### Computed mean nearest-neighbour distance, band gap, formation energy and bulk modulus of crystals that contain sodium

The table lists the mean nearest-neighbour distance, band gap, formation energy and bulk modulus of 7 crystals that contain sodium, calculated with WC in SIESTA 5.4.2.

```
crystal            mean nearest-neighbour distance (Å)  band gap (eV)  formation energy (eV/atom)  bulk modulus (GPa)
Na2ZnHgH6 (Fm-3m)                               1.9986            0.0                       -0.04                52.7
NaAlSi (P4/nmm)                                 2.7535            0.0                       -0.11                42.1
NaHg2Bi (Heusler)                               3.1706            0.0                       -0.21                45.8
Na4HgAs2 (R-3m)                                 2.7779            0.5                       -0.42                22.7
NaLiCu2Se2 (P4mm)                               2.6352            0.4                       -0.63                41.6
NaSbSe2 (R-3m)                                  2.9296            0.7                       -0.69                38.7
KNa3O2 (Pn-3m)                                  2.5195            1.5                       -1.21                42.4
```

Of the entries, 3 contain mercury. Their band gap averages 0.2 eV, against 0.7 eV for the others. In most pairs of crystals, the one whose formation energy is higher has the smaller band gap. Na4HgAs2 has a higher formation energy than NaLiCu2Se2 (-0.42 eV/atom against -0.63 eV/atom), yet its band gap is larger, at 0.5 eV against 0.4 eV.